Crystals that contain ruthenium compared by volume per atom, product of resistivity and mean free path and density

For 15 crystals that contain ruthenium, the table gives the volume per atom, product of resistivity and mean free path and density as calculated with PBEsol in VASP. We obtain the mean atomic mass from the formula alone, not from the calculations.

| crystal | structure | volume per atom (Å³) | resistivity × mean free path (×10⁻¹⁶ Ω m²) | density (g/cm³) | mean atomic mass (u) |
|---|---|---|---|---|---|
| PtRu | P-3m1 | 14.23 | 4.889 | 17.28 | 148.07 |
| TaIrRuGe | P4mm | 14.61 | 8.589 | 15.54 | 136.72 |
| Ru2WMo | P4/mmm | 14.46 | 4.467 | 13.84 | 120.48 |
| RhRu2 | P-3m1 | 13.38 | 5.020 | 12.62 | 101.68 |
| Ta2RuCN2 | Pm | 11.23 | 16.988 | 12.40 | 83.83 |
| PdRu | C2/m | 13.92 | 6.060 | 12.37 | 103.75 |
| NiRu | CsCl type | 11.92 | 4.661 | 11.13 | 79.88 |
| CuAg2Ru | P3m1 | 14.51 | 8.395 | 10.88 | 95.09 |
| Ti2AlRu3 | P-3m1 | 13.78 | 13.939 | 8.56 | 70.99 |
| Al2RhRu | Heusler | 13.10 | 10.782 | 8.17 | 64.49 |
| RuSe2 | rutile | 19.81 | 26.127 | 7.24 | 86.34 |
| BaRu2P2 | I4/mmm | 19.24 | 22.966 | 6.93 | 80.28 |
| Al3Ni2Ru | P-3m1 | 12.27 | 10.539 | 6.75 | 49.90 |
| RuP2 | Immm | 14.60 | 13.552 | 6.18 | 54.34 |
| RuS2 | rutile | 16.88 | 24.541 | 5.42 | 55.06 |

Of all entries, RuSe2 shows the largest product of resistivity and mean free path (26.127 ×10⁻¹⁶ Ω m²), while Ru2WMo shows the smallest product of resistivity and mean free path (4.467 ×10⁻¹⁶ Ω m²). On the whole, the crystals with the larger product of resistivity and mean free path have the lower density.

TaIrRuGe and NiRu break the tendency. The product of resistivity and mean free path is larger for TaIrRuGe (8.589 ×10⁻¹⁶ Ω m², against 4.661 ×10⁻¹⁶ Ω m²), while the density is higher for TaIrRuGe (15.54 g/cm³, against 11.13 g/cm³). Another exception appears when we compare Ta2RuCN2 with Al3Ni2Ru. Although Ta2RuCN2 shows the larger product of resistivity and mean free path (16.988 ×10⁻¹⁶ Ω m² against 10.539 ×10⁻¹⁶ Ω m² for Al3Ni2Ru), its density is higher, with 12.40 g/cm³ against 6.75 g/cm³.